**Table of elastic constant C11, elastic constant C12 and mean nearest-neighbour distance for crystals of space group R3m**

Below are 12 crystals of space group R3m. For each one, UPET 0.3.1 calculations at the PET-OMAD-S level give the elastic constant C11, elastic constant C12 and mean nearest-neighbour distance shown.

```json
[
  {"crystal": "ZrHf3CN3", "C11 (GPa)": 447, "C12 (GPa)": 134.4, "mean nearest-neighbour distance (Å)": 2.25},
  {"crystal": "TiMoN2", "C11 (GPa)": 245, "C12 (GPa)": 217.9, "mean nearest-neighbour distance (Å)": 1.93},
  {"crystal": "InBSbP", "C11 (GPa)": 134, "C12 (GPa)": 39.3, "mean nearest-neighbour distance (Å)": 2.18},
  {"crystal": "Al4Ga3As2P5", "C11 (GPa)": 142, "C12 (GPa)": 49.7, "mean nearest-neighbour distance (Å)": 2.38},
  {"crystal": "PdPtTe2", "C11 (GPa)": 104, "C12 (GPa)": 86.5, "mean nearest-neighbour distance (Å)": 2.62},
  {"crystal": "Pb4Te2SeS", "C11 (GPa)": 43, "C12 (GPa)": 40.3, "mean nearest-neighbour distance (Å)": 2.92},
  {"crystal": "Al2CS", "C11 (GPa)": 219, "C12 (GPa)": 65.5, "mean nearest-neighbour distance (Å)": 2.04},
  {"crystal": "In5Sb4As", "C11 (GPa)": 75, "C12 (GPa)": 27.6, "mean nearest-neighbour distance (Å)": 2.76},
  {"crystal": "AlBAs2", "C11 (GPa)": 143, "C12 (GPa)": 44.7, "mean nearest-neighbour distance (Å)": 2.18},
  {"crystal": "Y2Sc2GaN5", "C11 (GPa)": 339, "C12 (GPa)": 129.7, "mean nearest-neighbour distance (Å)": 2.27},
  {"crystal": "ZrSi6Ge2C5", "C11 (GPa)": 168, "C12 (GPa)": 103.7, "mean nearest-neighbour distance (Å)": 2.03},
  {"crystal": "TaNbVC2", "C11 (GPa)": 420, "C12 (GPa)": 119.1, "mean nearest-neighbour distance (Å)": 2.13}
]
```

The elastic constant C12 ranges from 27.6 GPa for In5Sb4As up to 217.9 GPa for TiMoN2. You can see a tendency for the elastic constant C11 to be higher where the elastic constant C12 is higher. Compare PdPtTe2 and AlBAs2: the elastic constant C12 is 86.5 GPa for PdPtTe2 and 44.7 GPa for AlBAs2, while the elastic constant C11 is 104 GPa and 143 GPa. So PdPtTe2 has the higher elastic constant C12 but a lower elastic constant C11. TiMoN2 and TaNbVC2 also break the trend: TiMoN2 has the higher elastic constant C12 (217.9 GPa against 119.1 GPa), yet its elastic constant C11 is lower (245 GPa against 420 GPa).